Below are 9 point defects in crystals that contain zinc. The columns give their outward shift of the neighbours and maximum shift of a host atom. These values come from SevenNet-l3i5 calculations in SevenNet.

| crystal | crystal structure | defect | mean outward shift of neighbours (Å) | max. shift of a host atom (Å) |
|---|---|---|---|---|
| MgZnAl4O8 | F-43m | Al vacancy, cell of 27 atoms | 0.207 | 0.25 |
| MgZn3O4 | P3m1 | Zn-on-Mg antisite, cell of 32 atoms | 0.018 | 0.03 |
| Ti2ZnPd | P4/mmm | Pd-on-Zn antisite, +2% biaxial strain in the (001) plane, cell of 32 atoms | 0.009 | 0.06 |
| Mg5ZnO6 | Cmmm | O vacancy (site 3 of 4), cell of 23 atoms | -0.035 | 0.28 |
| Zn4SeS3 | P3m1 | Zn vacancy (site 2 of 4), cell of 31 atoms | -0.112 | 0.18 |
| MgZn5O6 | R3 | O vacancy (site 4 of 4), cell of 23 atoms | -0.166 | 0.22 |
| Zn5Se2S3 | R3m | S vacancy (site 3 of 3), cell of 29 atoms | -0.250 | 0.65 |
| ZnCdSeS | P3m1 | Se vacancy (next to 3 Cd and 1 Zn), cell of 31 atoms | -0.314 | 0.60 |
| ZnTe | zinc blende | Zn-on-Te antisite, cell of 32 atoms | -0.320 | 0.32 |

Of all crystals here, the S vacancy in Zn5Se2S3 has the largest maximum shift of a host atom. Its value is 0.65 Å. The smallest maximum shift of a host atom is that of the Zn-on-Mg antisite in MgZn3O4, at 0.03 Å. Crystals with a larger outward shift of the neighbours mostly have a smaller maximum shift of a host atom. This is a tendency, not a strict rule.

Compare the Al vacancy in MgZnAl4O8 with the Pd-on-Zn antisite in Ti2ZnPd. The outward shift of the neighbours is larger for the Al vacancy in MgZnAl4O8, at 0.207 Å against 0.009 Å. The maximum shift of a host atom of the Al vacancy in MgZnAl4O8, 0.25 Å, is nevertheless larger than that of the Pd-on-Zn antisite in Ti2ZnPd, 0.06 Å. Split the table by whether the crystals contain sulfur. The 3 that do have a mean maximum shift of a host atom of 0.48 Å. The rest have 0.19 Å. A similar outward shift of the neighbours does not mean a similar maximum shift of a host atom. The Se vacancy in ZnCdSeS and the Zn-on-Te antisite in ZnTe show this. Their outward shifts of the neighbours are -0.314 Å and -0.320 Å, their maximum shifts of a host atom 0.60 Å and 0.32 Å.